**Point defects in crystals that contain niobium: density of states near the Fermi level and distance to the site's neighbours**

For 16 point defects in crystals that contain niobium we tabulate the density of states near the Fermi level and distance to the site's neighbours. These are computed results, obtained with PBEsol using VASP.

| crystal | crystal structure | defect | DOS within 0.4 eV of the Fermi level (states/eV per atom) | mean distance to neighbours (Å) |
|---|---|---|---|---|
| Nb3Al | Pm-3n | 25% Mg | 1.265 | 2.9446 |
| Nb2CS2 | – | 25% Sb, sheet | 0.325 | 2.9406 |
| TaNbSi2 | Pmm2 | 25% As | 0.492 | 2.8829 |
| TiNbAl5Cu | P4/mmm | Hf-doped, cell of 32 atoms | 0.708 | 2.8826 |
| NbMo | Cmm2 | 8.33% W | 0.666 | 2.7506 |
| TaNbAl12Mo2 | Pmmm | 4.17% Ni | 0.352 | 2.7400 |
| Ti5NbRu6 | I4/mmm | 20% Hf | 0.534 | 2.7182 |
| Ta3Nb3CN5 | P4mm | 20% Se | 0.420 | 2.7054 |
| Nb2PN | P6_3/mmc | 12.5% Se | 0.526 | 2.6713 |
| ZrNb3C4 | R-3m | 6.25% P | 0.314 | 2.4322 |
| NbB2 | P6/mmm | Ti-doped, +1.2% biaxial strain in the (0001) plane, cell of 24 atoms | 0.310 | 2.4080 |
| TaNbCN | P3m1 | 25% O | 0.436 | 2.2668 |
| TaNbN2 | P-3m1 | 4.17% O | 0.291 | 2.2645 |
| Hf4NbN5 | R-3m | 8.33% Ta | 0.303 | 2.2433 |
| TiNbC2 | R-3m | Hf-doped, cell of 28 atoms | 0.293 | 2.2368 |
| NbSnS2 | P6_3/mmc | 6.25% O | 0.281 | 2.0822 |

There is a tendency, rather than a strict rule, for a higher density of states near the Fermi level to accompany a larger distance to the site's neighbours. The trend does not hold for Ti5NbRu6 with 20% Hf and Nb2CS2 with 25% Sb. Although the density of states near the Fermi level of Ti5NbRu6 with 20% Hf is higher (0.534 states/eV per atom against 0.325 states/eV per atom), its distance to the site's neighbours of 2.7182 Å is smaller than the 2.9406 Å of Nb2CS2 with 25% Sb. Another counter-example is given by Nb2PN with 12.5% Se and TaNbAl12Mo2 with 4.17% Ni. Although Nb2PN with 12.5% Se has a higher density of states near the Fermi level (0.526 states/eV per atom, against 0.352 states/eV per atom for TaNbAl12Mo2 with 4.17% Ni), its distance to the site's neighbours of 2.6713 Å is smaller than the 2.7400 Å found for TaNbAl12Mo2 with 4.17% Ni. For the density of states near the Fermi level, the extremes are Nb3Al with 25% Mg (1.265 states/eV per atom) and NbSnS2 with 6.25% O (0.281 states/eV per atom), the former being the highest and the latter the lowest. The mean density of states near the Fermi level is 0.775 states/eV per atom among the 3 crystals that contain aluminium and 0.399 states/eV per atom among those that do not.